### Calculated outward shift of the neighbours, maximum shift of a host atom and density of states near the Fermi level across point defects in crystals that contain hafnium

Calculations with r2SCAN+rVV10 in the unnamed code supplied the outward shift of the neighbours, maximum shift of a host atom and density of states near the Fermi level shown here for 9 point defects in crystals that contain hafnium.

```
crystal    crystal structure                                                               defect  mean outward shift of neighbours (Å)  max. shift of a host atom (Å)  DOS within 0.4 eV of the Fermi level (states/eV per atom)
Hf3ZnN                  Cmcm                          Hf vacancy (14-fold site), cell of 29 atoms                                  0.05                          0.158                                                       0.56
ZrHf3C4                 Pmmm                           Hf vacancy (site 1 of 2), cell of 31 atoms                                  0.11                          0.116                                                       0.24
Zr4HfC2N3                R3m                           Zr vacancy (site 2 of 4), cell of 29 atoms                                  0.14                          0.147                                                       0.20
ZrHfN2                P4/mmm  Hf vacancy, +1% biaxial strain in the (001) plane, cell of 31 atoms                                  0.08                          0.084                                                       0.29
Hf3NbC4                 R-3m                           Hf vacancy (site 2 of 2), cell of 31 atoms                                  0.09                          0.092                                                       0.27
Hf2TaNbC4               C2/m                           Hf vacancy (site 3 of 3), cell of 31 atoms                                  0.06                          0.084                                                       0.21
Hf5NbC6                P-3m1                           Hf vacancy (site 3 of 3), cell of 47 atoms                                  0.08                          0.091                                                       0.20
HfTi4N5                 R-3m                                  Ti-on-Hf antisite, cell of 40 atoms                                 -0.04                          0.038                                                       0.40
ZrHfTi2W8               P3m1     W-on-Ti antisite (next to 3 Ti, 12 W and 1 Zr), cell of 36 atoms                                  0.00                          0.011                                                       0.51
```

Values of outward shift of the neighbours range from -0.04 Å for the Ti-on-Hf antisite in HfTi4N5 up to 0.14 Å for the Zr vacancy in Zr4HfC2N3. Sorting by outward shift of the neighbours shows a tendency: the larger the outward shift of the neighbours, the lower the density of states near the Fermi level, with some departures. The Hf vacancy in ZrHf3C4 and the Hf vacancy in Hf5NbC6 run against this tendency: the Hf vacancy in ZrHf3C4 has the larger outward shift of the neighbours of the two (0.11 Å against 0.08 Å), yet its density of states near the Fermi level is higher (0.24 states/eV per atom against 0.20 states/eV per atom). The comparison of the Hf vacancy in Hf3ZnN with the Ti-on-Hf antisite in HfTi4N5 runs against the tendency too: outward shift of the neighbours is 0.05 Å for the Hf vacancy in Hf3ZnN and -0.04 Å for the Ti-on-Hf antisite in HfTi4N5, so the Hf vacancy in Hf3ZnN has the larger outward shift of the neighbours, but density of states near the Fermi level is 0.56 states/eV per atom for the Hf vacancy in Hf3ZnN and 0.40 states/eV per atom for the Ti-on-Hf antisite in HfTi4N5, which makes it higher for the Hf vacancy in Hf3ZnN.